Density, maximum zone-centre phonon frequency without LO shift and minimum optical phonon frequency of crystals of space group P4/mmm

The table lists the density, maximum zone-centre phonon frequency without LO shift and minimum optical phonon frequency of 8 crystals of space group P4/mmm, calculated with PET-OMAD-S in UPET.

| crystal | density (g/cm³) | max. phonon at Γ, no LO shift (cm⁻¹) | min. optical phonon at Γ (cm⁻¹) |
|---|---|---|---|
| TiRu5W4 | 14.8 | 286 | 49 |
| NbAg2Rh | 10.6 | 221 | 84 |
| Ga5Sb4N | 6.5 | 646 | -194 |
| Al2CoNi | 6.2 | 373 | 181 |
| SrCaSn2O6 | 5.8 | 802 | -205 |
| ZrAlCN | 5.4 | 587 | 98 |
| Al2SbAs | 5.0 | 264 | -72 |
| TiAlC2 | 4.2 | 657 | 146 |

Of all entries, Al2CoNi reaches the highest minimum optical phonon frequency (181 cm⁻¹), while SrCaSn2O6 stays at the lowest (-205 cm⁻¹). The table reveals no clear link between the maximum zone-centre phonon frequency without LO shift and the minimum optical phonon frequency. Ga5Sb4N and TiAlC2 have nearly the same maximum zone-centre phonon frequency without LO shift (646 cm⁻¹ and 657 cm⁻¹) but clearly different minimum optical phonon frequencies (-194 cm⁻¹ and 146 cm⁻¹). A negative entry in the phonon table marks an imaginary frequency. Such a mode shows that the structure is not stable in this form.